The table below lists the elastic constant C44, mean nearest-neighbour distance, Poisson's ratio and elastic constant C11 of 12 crystals of two elements, calculated with MACE-MPA-0 in MACE.

```
crystal    structure  C44 (GPa)  mean nearest-neighbour distance (Å)  Poisson's ratio  C11 (GPa)
NiSn2          P-3m1       8.15                               2.6214           0.4377      73.04
LaIn6         P4/nbm      10.93                               2.9940           0.3787      67.10
V5Mo3         P4/mmm      29.71                               2.6452           0.3975     390.59
Al3Te4         Fd-3m      31.80                               2.7263           0.3166      66.06
YRh        CsCl type      36.86                               2.9789           0.3379     165.35
NiSi       CsCl type      39.50                               2.4362           0.4532     172.81
ThPt2    cubic Laves      52.05                               2.9270           0.3925     208.61
TiAl       NiAs type      85.54                               2.8372           0.3089     152.09
Rh2O3           R-3c     102.30                               2.0565           0.3283     351.41
Ni3Au     Cu3Au type     106.33                               2.6170           0.3092     234.21
Pd4Mo           I4/m     112.95                               2.7502           0.3206     276.02
Co4Rh         I4/mmm     145.07                               2.4936           0.2889     360.82
```

The Poisson's ratio ranges from 0.2889 for Co4Rh to 0.4532 for NiSi. Crystals with a higher elastic constant C44 tend to have a lower Poisson's ratio, though not without exceptions.

Compare NiSi and LaIn6. The elastic constant C44 of NiSi (39.50 GPa) is higher than that of LaIn6 (10.93 GPa), but the Poisson's ratio of NiSi (0.4532) is higher than that of LaIn6 (0.3787). ThPt2 and Al3Te4 also go against the tendency: ThPt2 has the higher elastic constant C44 (52.05 GPa against 31.80 GPa), yet its Poisson's ratio is higher than that of Al3Te4 (0.3925 against 0.3166). The 3 crystals that contain nickel have a mean Poisson's ratio of 0.4000, compared with 0.3411 for the rest.